# Results for films that contain indium: electron affinity, ionisation energy and minimum direct gap

Calculated values of electron affinity, ionisation energy and minimum direct gap are given for 11 films that contain indium. All calculations were carried out in GPAW at the PBEsol+D3 level. Prior to these calculations, all structures were relaxed with PBE.

| crystal | crystal structure | film | electron affinity (eV) | ionisation energy (eV) | minimum direct gap (eV) |
|---|---|---|---|---|---|
| AlIn2AsP2(11-20) | P3m1 | 4.2 Å | 3.563 | 5.46 | 2.02 |
| AlGaInAs3(11-20) | P3m1 | 8.3 Å | 3.983 | 5.13 | 1.17 |
| In3AsP2(100) | I-4m2 | 8.5 Å | 3.993 | 5.05 | 1.06 |
| GaIn2AsP2(010) | Imm2 | 8.3 Å | 4.135 | 5.05 | 0.92 |
| In3Sb2As(100) | Imm2 | 9.2 Å | 3.830 | 4.61 | 0.78 |
| GaInSbAs(11-20) | R3m | 8.8 Å | 3.896 | 4.66 | 0.77 |
| In2AsP(11-20) | R3m | 10.7 Å | 4.284 | 5.04 | 0.75 |
| GaInAs2(11-20) | R3m | 10.6 Å | 4.246 | 4.94 | 0.70 |
| CuInS2(110) | I-42d | 7.9 Å | 4.504 | 5.15 | 0.65 |
| GaIn4As5(010) | Imm2 | 10.8 Å | 4.226 | 4.83 | 0.60 |
| InCuSe2(110) | I-42d | 8.3 Å | 4.491 | 5.06 | 0.57 |

Crystals with a larger minimum direct gap tend to have a smaller electron affinity. One deviation is found for AlGaInAs3(11-20) and In3Sb2As(100). The minimum direct gap is 1.17 eV for AlGaInAs3(11-20) and 0.78 eV for In3Sb2As(100), while the electron affinity is 3.983 eV and 3.830 eV, so the electron affinity of AlGaInAs3(11-20) is larger despite its larger minimum direct gap. The electron affinity ranges from 3.563 eV for AlIn2AsP2(11-20) to 4.504 eV for CuInS2(110).